**Formation energy, bulk modulus and density of crystals that contain carbon: calculated values**

Calculations with PBEsol in VASP 6.6.1 gave the formation energy, bulk modulus and density of 7 crystals that contain carbon, which the table reports. The mean atomic mass follows from the chemical formula and is not a result of the calculations.

\begin{tabular}{lrrrr}
\hline
crystal & formation energy (eV/atom) & mean atomic mass (u) & bulk modulus (GPa) & density (g/cm³) \\
\hline
MgCd2C3N6 (C2/m) & -0.20 & 30.8 & 99.09 & 4.15 \\
ZrTi2CN2 (I4/mmm) & -1.52 & 37.8 & 265.56 & 5.96 \\
Nb2VCN2 (I4/mmm) & -0.99 & 46.1 & 264.50 & 7.58 \\
SiSn2C3 (Cmc2\_1) & 0.43 & 50.3 & 161.86 & 6.06 \\
HfTiC2 (P-6m2) & -0.81 & 62.6 & 254.38 & 9.48 \\
TaVC2 (P4/mmm) & -0.54 & 64.0 & 328.59 & 10.60 \\
CsRb3Pd2C4 (Cm) & 0.07 & 65.0 & 34.21 & 4.07 \\
\hline
\end{tabular}

Across the table, the formation energy mostly decreases as the bulk modulus increases. TaVC2 and Nb2VCN2 depart from this tendency. The bulk modulus of TaVC2 is higher (328.59 GPa against 264.50 GPa), but its formation energy is higher (-0.54 eV/atom against -0.99 eV/atom). The formation energy ranges from -1.52 eV/atom for ZrTi2CN2 to 0.43 eV/atom for SiSn2C3. Averaged over the 3 crystals that contain nitrogen, the formation energy is -0.90 eV/atom. For the remaining crystals it is -0.21 eV/atom.